The table below lists the change in volume per atom and distance to the site's neighbours of 19 point defects in crystals that contain germanium, and every value in it was calculated with PET-MAD-S 1.6 in UPET.

```
crystal      crystal structure                                                                 defect  change in volume (%)  mean distance to neighbours (Å)
ThGeSe                  I4/mmm                                             In-doped, cell of 30 atoms                   0.9                            3.079
Ge3TeSeS                    Cm  Li-doped, −1.5% biaxial strain in the (11-20) plane, cell of 24 atoms                  -0.5                            2.868
Pt2SiGe                     Pm                                             Sb-doped, cell of 32 atoms                   1.6                            2.799
Ta2NbGe6                  C222                                             Al-doped, cell of 36 atoms                   0.0                            2.780
Ti4Ni4Si3Ge                 Pm                                                                 25% Sc                   3.2                            2.775
V3Ge                     Pm-3n                                             Mn-doped, cell of 32 atoms                  -0.7                            2.733
Ge                    P6_3/mmc                       25% Sb, +1.5% biaxial strain in the (0001) plane                  15.0                            2.731
NiPdSiGe                  Pmm2                                                                 25% Sn                   3.4                            2.711
Ni4Pt3SiGe3               P3m1                                                               16.7% Sb                   3.3                            2.628
Si8Ge3Sn                  P3m1                                             Sb-doped, cell of 36 atoms                   1.8                            2.622
SrPd2Ge2                I4/mmm                                                                 10% As                   0.0                            2.591
Si3Ge4C                     Pm                                                                 25% Sb                   7.3                            2.590
SiGe2Sn3                  P3m1                                             Al-doped, cell of 24 atoms                  -2.0                            2.547
Si3Ge2Sn2C3                R3m                                                               12.5% In                   1.1                            2.485
Si5GeSn2                  P3m1                                             Al-doped, cell of 32 atoms                   0.5                            2.456
BaIrGe                  P4/nmm                                             Si-doped, cell of 48 atoms                  -0.2                            2.380
SiGe5N8                    I-4                                                                6.25% S                   4.1                            2.190
Si2GeSn                   P3m1                                              C-doped, cell of 32 atoms                  -3.7                            2.183
Si6Ge                      R3m                                              C-doped, cell of 42 atoms                  -3.3                            1.992
```

Sorting the table by change in volume per atom leaves the values of distance to the site's neighbours in no recognisable order, so the two appear unrelated in this set. If we separate the crystals that contain silicon from the others, we find a mean distance to the site's neighbours of 2.498 Å for these 12 and 2.737 Å for the remaining ones. Of all the crystals listed, In-doped ThGeSe has the largest distance to the site's neighbours (3.079 Å) and C-doped Si6Ge the smallest (1.992 Å).